The band gap, effective electron mass and density given here for 7 crystals that contain oxygen are computed values. They come from PBE calculations carried out with VASP.

```json
[
  {"crystal": "KAuO5", "structure": "Ibam", "band gap (eV)": 1.78, "electron mass (mₑ)": 1.378, "density (g/cm³)": 4.246},
  {"crystal": "Ba3MgZn2B3O9F3", "structure": "R3", "band gap (eV)": 3.76, "electron mass (mₑ)": 0.494, "density (g/cm³)": 4.477},
  {"crystal": "ZnSnO2", "structure": "R3m", "band gap (eV)": 0.43, "electron mass (mₑ)": 0.483, "density (g/cm³)": 5.518},
  {"crystal": "RbInSiO4", "structure": "P6_3", "band gap (eV)": 2.79, "electron mass (mₑ)": 0.474, "density (g/cm³)": 3.859},
  {"crystal": "NaLaSn2O6", "structure": "I-42m", "band gap (eV)": 1.70, "electron mass (mₑ)": 0.300, "density (g/cm³)": 6.174},
  {"crystal": "Mg2GaInO5", "structure": "P6_3/mmc", "band gap (eV)": 1.99, "electron mass (mₑ)": 0.265, "density (g/cm³)": 4.758},
  {"crystal": "KLuSn2O6", "structure": "Amm2", "band gap (eV)": 0.99, "electron mass (mₑ)": 0.200, "density (g/cm³)": 6.602}
]
```

Density and band gap tend to move in opposite directions. Where the density is higher, the band gap is usually smaller. Ba3MgZn2B3O9F3 and KAuO5 run against this trend. Ba3MgZn2B3O9F3 has the higher density (4.477 g/cm³ against 4.246 g/cm³). Yet its band gap is larger, at 3.76 eV against 1.78 eV. Of all crystals listed, Ba3MgZn2B3O9F3 has the largest band gap (3.76 eV). ZnSnO2 has the smallest band gap (0.43 eV).